### Calculated formation energy and density of states near the Fermi level of crystals that contain niobium

The table below lists the formation energy and density of states near the Fermi level of 9 crystals that contain niobium, calculated with PBEsol in Quantum ESPRESSO 7.5. The mean atomic mass in the table is not a calculated result but follows directly from the chemical formula.

| crystal | structure | formation energy (eV/atom) | DOS within 0.2 eV of the Fermi level (states/eV per atom) | mean atomic mass (u) |
|---|---|---|---|---|
| NaNb2BiO6 | Fm-3m | -2.1594 | 0.3 | 51.4 |
| Zr2Hf2NbN5 | Cm | -1.8265 | 0.3 | 70.2 |
| ZrHfNbN3 | I4mm | -1.7155 | 0.4 | 67.4 |
| Ti3NbCN3 | Cm | -1.5789 | 0.4 | 36.3 |
| NbBrN | Pmn2_1 | -0.9294 | 0.4 | 62.3 |
| TaNbC2 | R-3m | -0.6732 | 0.3 | 74.5 |
| Ta2NbP3 | P-6 | -0.4276 | 0.4 | 91.3 |
| NbWCN | I-4m2 | -0.4091 | 0.5 | 75.7 |
| NbCo2Ir | P4/mmm | -0.3281 | 0.8 | 100.7 |

As a rule, though not in every case, the mean atomic mass is higher where the formation energy is higher. Ti3NbCN3 and Zr2Hf2NbN5 go against this tendency. Ti3NbCN3 has the higher formation energy (-1.5789 eV/atom against -1.8265 eV/atom), yet its mean atomic mass is lower (36.3 u against 70.2 u). In terms of formation energy, the extremes are NbCo2Ir (-0.3281 eV/atom) and NaNb2BiO6 (-2.1594 eV/atom).